Values: maximum gap near the Fermi level and outward shift of the neighbours of 14 point defects in crystals that contain gallium, obtained from r2SCAN+D3(BJ)-ATM calculations run in the unnamed plane-wave code.

| crystal | crystal structure | defect | max. gap near the Fermi level (eV) | mean outward shift of neighbours (Å) |
|---|---|---|---|---|
| Ga4In2SeS5 | – | Ga vacancy (site 3 of 4), sheet, cell of 35 atoms | 1.5 | -0.666 |
| GaInSeS | P3m1 | Se-on-S antisite (next to 3 In), cell of 32 atoms | 1.1 | 0.025 |
| Sc2GaInO6 | Cm | Ga-on-Sc antisite (site 2 of 2), cell of 30 atoms | 3.6 | -0.035 |
| GaCuO2 | R-3m | Cu vacancy, cell of 27 atoms | 1.8 | 0.026 |
| Ga8Se5S3 | P3m1 | S vacancy (site 1 of 3), cell of 47 atoms | 0.7 | -0.235 |
| AlGaB4N6 | Cm | N vacancy (site 6 of 6), cell of 35 atoms | 1.3 | 0.041 |
| Ga3InCu4O8 | P2/m | In-on-Ga antisite (site 2 of 3), cell of 32 atoms | 1.1 | 0.127 |
| GaAlN2 | P-4m2 | N vacancy (next to 2 Al and 2 Ga), cell of 31 atoms | 2.4 | -0.035 |
| Ga2AsP | Pm | Ga vacancy (site 6 of 6), cell of 23 atoms | 1.4 | -0.078 |
| AlGaInSb3 | Imm2 | Ga-on-In antisite, cell of 30 atoms | 0.6 | -0.132 |
| Al3GaO6 | Cm | O vacancy (site 5 of 6), cell of 39 atoms | 3.1 | -0.050 |
| ScGaIn2O6 | R3 | Ga-on-In antisite (site 2 of 2), cell of 40 atoms | 3.1 | -0.119 |
| Al2Ga2SnO8 | C2/m | Ga vacancy, cell of 38 atoms | 2.6 | 0.162 |
| GaCuSiSe4 | I-4 | Cu vacancy, cell of 34 atoms | 2.2 | -0.132 |

The outward shift of the neighbours is largest for the Ga vacancy in Al2Ga2SnO8, at 0.162 Å, and smallest for the Ga vacancy in Ga4In2SeS5, at -0.666 Å. No clear link between maximum gap near the Fermi level and outward shift of the neighbours appears in these values. For the 3 crystals that contain sulfur, the outward shift of the neighbours averages -0.292 Å. For the others it averages -0.020 Å.